For 14 crystals that contain bromine I ran PET-OMAD-S calculations in UPET 0.3.1. The table shows the resulting transverse speed of sound, volume per atom, formation energy and entropy at 298 K.

```
crystal,transverse speed of sound (km/s),volume per atom (Å³),formation energy (eV/atom),entropy at 298 K (J/(K·mol of atoms))
Cs3RbBr4 (Pm-3m),1.26,45.061,-1.87,58.26
CsRb3Br4 (Pm-3m),1.37,41.922,-1.85,56.06
CsK3Br4 (Pm-3m),1.51,38.825,-1.83,53.27
Rb4IBr3 (Pm-3m),1.36,42.421,-1.77,56.45
NaBr (rock salt),1.94,26.113,-1.66,43.44
Ca2PBr (R-3m),2.76,26.121,-1.64,34.97
Sr4H4BrCl3 (I4mm),2.50,19.310,-1.60,27.12
Sr4H4Br3Cl (I4mm),2.24,20.346,-1.53,29.40
SrCa3Br2N2 (Pm),3.01,20.808,-1.52,30.82
SrHBr (P4/nmm),2.23,20.810,-1.51,30.10
Na4I3Br (Pm-3m),1.61,31.341,-1.43,49.08
AgBr (rock salt),1.17,22.859,-0.37,52.89
Cu4IBr3 (P-43m),1.50,22.932,-0.29,44.71
Cu4I3Br (P-43m),1.62,25.236,-0.26,44.52
```

As a rough trend, the entries with a larger volume per atom also have a higher entropy at 298 K. I'd point to Ca2PBr and AgBr as one exception. The volume per atom is 26.121 Å³ for Ca2PBr and 22.859 Å³ for AgBr, while the entropy at 298 K is 34.97 J/(K·mol of atoms) for Ca2PBr and 52.89 J/(K·mol of atoms) for AgBr, so the entropy at 298 K of Ca2PBr is lower despite its larger volume per atom. I get a mean entropy at 298 K of 29.36 J/(K·mol of atoms) for the 4 crystals that contain strontium and 49.37 J/(K·mol of atoms) for all others.